### Calculated defect formation energy and outward shift of the neighbours of point defects in crystals that contain silicon

The defect formation energy and outward shift of the neighbours were calculated for 10 point defects in crystals that contain silicon. The method is PBEsol. The program is VASP.

```
crystal    crystal structure                                                       defect  defect formation energy (eV)  mean outward shift of neighbours (Å)
MgSiO3                  C2/m                                 Mg vacancy, cell of 29 atoms                          7.81                                 0.014
RuSi                   P2_13                          Ru-on-Si antisite, cell of 32 atoms                          4.54                                −0.006
NiSi                    Pmmn                          Si-on-Ni antisite, cell of 32 atoms                          4.37                                 0.018
Si7Sn                   P3m1                   Si vacancy (site 1 of 7), cell of 31 atoms                          3.12                                −0.088
Mg2Si           antifluorite                          Mg-on-Si antisite, cell of 24 atoms                          2.57                                 0.094
NbSi3C4                  R3m            Nb-on-Si antisite (site 1 of 3), cell of 32 atoms                          1.78                                 0.127
Co3Si2SeS                R3m                           Si-on-S antisite, cell of 28 atoms                          0.82                                 0.026
CoNiPdSi6               P3m1                          Pd-on-Ni antisite, cell of 36 atoms                          0.60                                 0.096
MgCuSi                 P-62m  Cu-on-Si antisite (next to 6 Cu and 3 Mg), cell of 27 atoms                          0.15                                 0.008
SiGeN2O                   Cm                          Si-on-Ge antisite, cell of 30 atoms                         −2.70                                −0.098
```

No clear tendency connects the defect formation energy with the outward shift of the neighbours in these crystals. The defect formation energy ranges from −2.70 eV for the Si-on-Ge antisite in SiGeN2O to 7.81 eV for the Mg vacancy in MgSiO3. All defects are neutral. Atoms are exchanged with the pure elements.